Calculated outward shift of the neighbours and gap between filled and empty levels of point defects in crystals that contain tellurium

The table lists the outward shift of the neighbours and gap between filled and empty levels of 13 point defects in crystals that contain tellurium, calculated with r2SCAN in VASP.

```
crystal      crystal structure                                                defect  mean outward shift of neighbours (Å)  gap between filled and empty levels (eV)
Zn2TeSe                    R3m                          Se vacancy, cell of 27 atoms                                  0.00                                     1.530
MgZn5Te3S3                P3m1     Zn-on-Te antisite (site 1 of 3), cell of 36 atoms                                 -0.10                                     0.186
Ga4TeSeS2                    –            Ga-on-Te antisite, sheet, cell of 32 atoms                                 -0.29                                     0.000
MgZnCd3Te5                 R3m     Zn-on-Cd antisite (site 1 of 3), cell of 30 atoms                                 -0.15                                     1.376
MgTe                  wurtzite                          Te vacancy, cell of 35 atoms                                 -0.35                                     1.857
Al2TeSe                      –            Se-on-Te antisite, sheet, cell of 36 atoms                                 -0.07                                     2.117
Ge4SnTe3Se2                 Cm     Ge-on-Se antisite (site 2 of 2), cell of 30 atoms                                 -0.15                                     0.000
GeSb2Te4                     –    Te vacancy (next to 6 Sb), sheet, cell of 27 atoms                                 -0.14                                     0.000
ZnCd2Hg3Te6               P3m1            Hg vacancy (site 3 of 3), cell of 35 atoms                                 -0.27                                     0.000
ZnCdTe2                   P3m1  Te vacancy (next to 3 Cd and 1 Zn), cell of 35 atoms                                 -0.37                                     1.383
CdTe                  wurtzite                   Te-on-Cd antisite, cell of 36 atoms                                  0.20                                     0.868
ZnCd2HgTe4                P3m1     Hg-on-Cd antisite (site 2 of 2), cell of 32 atoms                                  0.01                                     0.549
PbTe                 rock salt                   Te-on-Pb antisite, cell of 32 atoms                                  0.01                                     0.000
```

Sorting by gap between filled and empty levels does not sort the crystals by outward shift of the neighbours in any clear way. At 0.20 Å, the outward shift of the neighbours of the Te-on-Cd antisite in CdTe is the largest. At -0.37 Å, that of the Te vacancy in ZnCdTe2 is the smallest.